### Results for crystals that contain chlorine: bulk modulus and Poisson's ratio

The table that follows gives calculated values of bulk modulus and Poisson's ratio for 11 crystals that contain chlorine. All calculations were run in CP2K 2026.2 with optB88-vdW.

| crystal | bulk modulus (GPa) | Poisson's ratio |
|---|---|---|
| Na4ClF3 (Pm-3m) | 38 | 0.2292 |
| CsSnI2Cl (P4/mmm) | 19 | 0.3019 |
| CsSnICl2 (P4/mmm) | 21 | 0.3153 |
| CuBiTeCl2 (Cmcm) | 31 | 0.3238 |
| CsRbICl (P4mm) | 11 | 0.3066 |
| AuCl (P4_2/ncm) | 20 | 0.3489 |
| Na2ClF (P4/mmm) | 34 | 0.2382 |
| ZrHfCl8 (P2) | 17 | 0.2683 |
| KNbCl6 (F-43m) | 15 | 0.3229 |
| LiAgCl2 (R3m) | 25 | 0.4241 |
| Pt2NCl (P-4m2) | 127 | 0.3763 |

Of the crystals listed, Pt2NCl has the highest bulk modulus, at 127 GPa, and CsRbICl the lowest, at 11 GPa. The bulk modulus gives little indication of the Poisson's ratio here.